VASP 6.6.1 calculations with PBE gave the volume per atom, density of states near the Fermi level and density of the 8 crystals of space group P-6m2 tabulated below. Calculations with PBE usually overestimate volumes slightly and therefore underestimate densities slightly.

\begin{tabular}{lrrr}
\hline
crystal & volume per atom (Å³) & DOS within 0.2 eV of the Fermi level (states/eV per atom) & density (g/cm³) \\
\hline
KBa6Sc & 56.36 & 1.996 & 3.344 \\
TaWBC & 13.24 & 0.430 & 12.152 \\
Ni6WMo & 11.97 & 0.923 & 10.961 \\
Cd3BiAs2P & 31.35 & 0.216 & 5.501 \\
Mn3Cr3Bi2 & 15.76 & 0.888 & 9.732 \\
InAgAu3Bi & 21.43 & 0.364 & 13.204 \\
Ba2Ti2Te3Se3 & 29.84 & 0.428 & 5.511 \\
MgPb3 & 29.71 & 0.491 & 9.025 \\
\hline
\end{tabular}

Where the density is higher, the volume per atom is mostly smaller. The tendency fails for InAgAu3Bi compared with Ni6WMo: density 13.204 g/cm³ against 10.961 g/cm³, yet volume per atom 21.43 Å³ against 11.97 Å³, so its volume per atom is larger despite its higher density. Compared with Ni6WMo, InAgAu3Bi has a larger volume per atom yet a higher density. The cause is its higher mean atomic mass, 170.43 u against 78.99 u.